Crystals of three elements compared by maximum atomic spin moment and mean nearest-neighbour distance

We calculate the maximum atomic spin moment and mean nearest-neighbour distance of 8 crystals of three elements. We use PBEsol and run the calculations in the unnamed code. The table below shows the results. The column of mean atomic mass needs no calculation. The formula determines it.

```
crystal,structure,mean atomic mass (u),max. spin moment of an atom (μB),mean nearest-neighbour distance (Å)
NbRuO4,I-4m2,43,0.2,1.992
Cu2As2O7,C2/m,35,0.6,1.731
CaRuO3,Pnma,38,0.6,2.037
TiVO4,Cmmm,27,0.7,1.918
AlGaFe3,R-3m,53,1.9,2.474
HfMnGe,P-62m,102,2.2,2.560
TaFeRu2,Heusler,110,3.2,2.643
Fe4S3F5,Cmcm,35,3.5,2.058
```

- The mean nearest-neighbour distance ranges from 1.731 Å for Cu2As2O7 to 2.643 Å for TaFeRu2.
- Crystals with a larger mean nearest-neighbour distance mostly have a higher mean atomic mass as well.
- An exception is Fe4S3F5 against NbRuO4. Its mean nearest-neighbour distance is larger (2.058 Å against 1.992 Å), yet its mean atomic mass is lower (35 u against 43 u).